The table lists the band gap and longitudinal speed of sound of 15 crystals that contain oxygen, calculated with PBEsol in the unnamed plane-wave code.

```
crystal,band gap (eV),longitudinal speed of sound (km/s)
InWO3 (cubic perovskite),0.0,6.13
ZrSi3O8 (Cmmm),2.9,9.98
Pb3BPO3 (P6_3/mmc),0.0,3.19
Zr5TiO6 (P-6),0.0,7.45
TiVO4 (Pnc2),0.0,8.77
Ca2Ir2O5 (Pbam),0.0,5.53
NaNbO3 (R3c),2.7,6.38
HfTi2N2O (I4mm),0.0,7.12
NbRuO4 (Cmmm),0.0,7.49
CuO (rock salt),0.0,6.00
Ti2ZnCdO6 (R3),3.1,6.57
AlGa2InO6 (R3),2.6,7.25
Mg2Zn3CdO6 (P31m),1.2,5.93
Ga2O3 (R-3),2.7,6.90
VSiO4 (I4_1md),0.3,10.19
```

The values gave no indication of a clear link between the band gap and the longitudinal speed of sound. Band gaps calculated with PBEsol are usually smaller than measured ones.